Point defects in crystals that contain sulfur: maximum atomic spin moment and maximum gap near the Fermi level

Below are 9 point defects in crystals that contain sulfur with their maximum atomic spin moment and maximum gap near the Fermi level, all calculated with SCAN using VASP 6.6.1. The geometries come from an earlier relaxation with another method, PBE.

```
crystal     crystal structure                                                               defect  max. spin moment of an atom (μB)  max. gap near the Fermi level (eV)
CrCuS2                    R3m                                           Br-doped, cell of 28 atoms                               3.1                                 0.9
BaFe2S4                  I4/m                                         Ba vacancy, cell of 27 atoms                               2.9                                 0.9
BaPbS2O8               Pmc2_1                            S vacancy (site 2 of 2), cell of 23 atoms                               0.8                                 1.8
Mg2PbS3O12             P6_3/m                                     H interstitial, cell of 37 atoms                               0.4                                 3.5
Li2S                     Immm  Bi-doped, +3.6% biaxial strain in the (110) plane, cell of 24 atoms                               0.5                                 1.4
Sr4Se3S                  R-3m                                           Bi-doped, cell of 32 atoms                               0.5                                 1.5
Mg3TeSeS                 P3m1                 Mg vacancy (next to 1 Se and 3 Te), cell of 53 atoms                               0.3                                 1.5
KSbS2                    C2/c                                   S-on-Sb antisite, cell of 32 atoms                               0.3                                 0.8
KCrS2                    R-3m                                     S interstitial, cell of 29 atoms                               3.0                                 2.0
```

Here the maximum atomic spin moment does not follow the maximum gap near the Fermi level in any clear pattern.